### Computed bulk modulus, elastic constant C13 and maximum zone-centre phonon frequency without LO shift, crystals that contain manganese

The table below lists the bulk modulus, elastic constant C13 and maximum zone-centre phonon frequency without LO shift of 6 crystals that contain manganese, which we calculate with MACE-MPA-0+D3(BJ) in MACE.

| crystal | structure | bulk modulus (GPa) | C13 (GPa) | max. phonon at Γ, no LO shift (cm⁻¹) |
|---|---|---|---|---|
| MnBi2Te2Se2 | R-3m | 39.8 | 31.46 | 176.8 |
| MnBi2Te2Se2 | R3m | 41.5 | 30.06 | 180.1 |
| MnCdSe2 | R3m | 44.1 | 31.23 | 203.1 |
| MnZnPCl | R3m | 31.3 | 0.25 | 351.8 |
| La2MnCdO6 | R-3 | 141.1 | 87.98 | 604.0 |
| SrMnSeO6 | P312 | 102.9 | 59.74 | 651.0 |

The bulk modulus ranges from 31.3 GPa for MnZnPCl to 141.1 GPa for La2MnCdO6. In most cases, a higher bulk modulus goes together with a higher elastic constant C13. The tendency does not hold for MnBi2Te2Se2 (R3m) and MnBi2Te2Se2 (R-3m). With 41.5 GPa against 39.8 GPa, MnBi2Te2Se2 (R3m) has the higher bulk modulus, yet its elastic constant C13 (30.06 GPa) is lower than that of MnBi2Te2Se2 (R-3m) (31.46 GPa).